The table lists band gap and density for 9 crystals that contain oxygen, all calculated at the PBEsol level with SIESTA 5.4.2.

| crystal | band gap (eV) | density (g/cm³) |
|---|---|---|
| ZnSnO2 (Imma) | 1.321 | 5.34 |
| PdO (rock salt) | 0.000 | 9.17 |
| SrBiIO2 (Cmcm) | 2.724 | 6.61 |
| ZrSnO4 (C2/m) | 2.917 | 5.14 |
| SrRuO3 (Cmcm) | 0.000 | 6.62 |
| AlSbSe2O2 (Cmmm) | 0.000 | 5.40 |
| SrLa2Sn3O9 (P-3m1) | 0.000 | 6.44 |
| MgCd3Cu2O6 (P3m1) | 0.000 | 5.99 |
| SiGe3O8 (P3) | 3.443 | 3.10 |

Broadly, where the density is higher, the band gap is smaller. SrBiIO2 and AlSbSe2O2 go against this: SrBiIO2 has the higher density (6.61 g/cm³ against 5.40 g/cm³), yet its band gap is larger, 2.724 eV against 0.000 eV. Between SiGe3O8 (3.10 g/cm³) and PdO (9.17 g/cm³) lies the whole spread of density in this table.